### Calculated surface energy, ionisation energy, minimum direct gap and electron affinity of films that contain hydrogen

We calculate the surface energy, ionisation energy, minimum direct gap and electron affinity of 7 films that contain hydrogen with PBE, using CP2K 2026.2, and collect the values in the table below.

| crystal | crystal structure | film | surface energy (J/m²) | ionisation energy (eV) | minimum direct gap (eV) | electron affinity (eV) |
|---|---|---|---|---|---|---|
| NaH(001) | rock salt | 7.2 Å | 0.20 | 4.177 | 4.42 | 0.8 |
| Cs2HF(11-20) | R-3m | 6.6 Å | 0.32 | 3.301 | 2.38 | 1.0 |
| Ca2OsH6(111) | Fm-3m | 8.3 Å | 0.55 | 3.756 | 2.77 | 1.0 |
| Ca2HN(11-20) | P-3m1 | 5.3 Å | 1.04 | 2.539 | 0.84 | 1.7 |
| Li2HIO(001) | Pnma | 6.6 Å | 0.18 | 5.989 | 3.99 | 2.0 |
| Rb2KScH6(110) | Fm-3m | 9.7 Å | 0.29 | 4.717 | 2.75 | 2.1 |
| LaH3(110) | Fm-3m | 9.8 Å | 0.73 | 2.485 | 0.50 | 2.1 |

The table shows a tendency for the ionisation energy to decrease as the surface energy increases. Ca2OsH6(111) departs from this tendency: its surface energy is higher than that of Cs2HF(11-20) (0.55 J/m² against 0.32 J/m²), yet its ionisation energy is higher (3.756 eV against 3.301 eV). Ca2HN(11-20) has the highest surface energy in the table, at 1.04 J/m², and Li2HIO(001) the lowest, at 0.18 J/m².